Crystals of space group Pnma that contain sulfur: formation energy and band gap

With Quantum ESPRESSO, the formation energy and band gap were computed at the PBEsol level for 7 crystals of space group Pnma that contain sulfur, which are collected in the following table. The mean atomic mass is not a calculated result but follows directly from the chemical formula.

```
crystal  formation energy (eV/atom)  band gap (eV)  mean atomic mass (u)
AuAsS                         0.052            0.0                   101
MnS2                         −0.593            0.0                    40
AgAsS                        −0.058            0.0                    72
CuAgS                        −0.115            0.3                    68
TaAgS3                       −0.680            0.4                    77
BaZrS3                       −1.902            0.9                    65
La2S2O                       −2.728            2.0                    72
```

A tendency is seen for the formation energy to be lower where the band gap is larger. One deviation is found for CuAgS and MnS2. The band gap is 0.3 eV for CuAgS and 0.0 eV for MnS2, while the formation energy is −0.115 eV/atom and −0.593 eV/atom, so the formation energy of CuAgS is higher despite its larger band gap.